### Table of crystals of three elements with their computed minimum optical phonon frequency, density and estimated Vickers hardness

What you see in the table are the minimum optical phonon frequency, density and estimated Vickers hardness of 6 crystals of three elements, calculated with PET-MAD-S 1.6 using UPET 0.3.1.

\begin{tabular}{lrrrr}
\hline
crystal & structure & min. optical phonon at Γ (cm⁻¹) & density (g/cm³) & estimated Vickers hardness (GPa) \\
\hline
In7AsP6 & Cm & 50.3 & 4.84 & 4 \\
In2AsP & P3m1 & 40.6 & 5.15 & 4 \\
In2SbP & P3m1 & 42.1 & 5.27 & 4 \\
AlIn5As6 & P-4m2 & 40.3 & 5.30 & 4 \\
AlGa5N6 & Cm & 125.7 & 5.67 & 17 \\
Ga5AsN4 & I-4m2 & 70.3 & 6.04 & 10 \\
\hline
\end{tabular}

Of all the crystals here, AlGa5N6 has the highest minimum optical phonon frequency, at 125.7 cm⁻¹, and AlIn5As6 has the lowest, at 40.3 cm⁻¹. The estimated Vickers hardness and the minimum optical phonon frequency mostly go up together here. Where the estimated Vickers hardness is higher, the minimum optical phonon frequency is usually higher too. If we split the table, the 3 crystals that contain phosphorus average 44.3 cm⁻¹ in minimum optical phonon frequency, and the others average 78.8 cm⁻¹.